We calculated the maximum zone-centre phonon frequency without LO shift, elastic constant C11 and shear modulus of 6 crystals that contain indium with MACE-MPA-0, using MACE 0.3.16. The results are shown in the table below.

```
crystal    structure  max. phonon at Γ, no LO shift (cm⁻¹)  C11 (GPa)  shear modulus (GPa)
Al4InN5         R-3m                                 754.5        448                  152
Nb6InSi         Pm-3                                 210.5        269                   72
Ca2LiInO4     P4/mmm                                 689.1        237                   31
La2LuInO6         R3                                 541.5        198                   44
GaIn4As5         R3m                                 232.7         88                   22
Eu3In4Pd4      I-43m                                 222.1         76                   14
```

Of all the crystals in the table, Al4InN5 has the highest shear modulus, at 152 GPa, and Eu3In4Pd4 has the lowest shear modulus, at 14 GPa. The elastic constant C11 and the shear modulus tend to go together here. In most cases, a crystal whose elastic constant C11 is higher also has a shear modulus that is higher, although there can be exceptions. We can see an exception when we compare Ca2LiInO4 with La2LuInO6. Ca2LiInO4 has the higher elastic constant C11 (237 GPa against 198 GPa), and yet its shear modulus of 31 GPa is lower than the 44 GPa of La2LuInO6.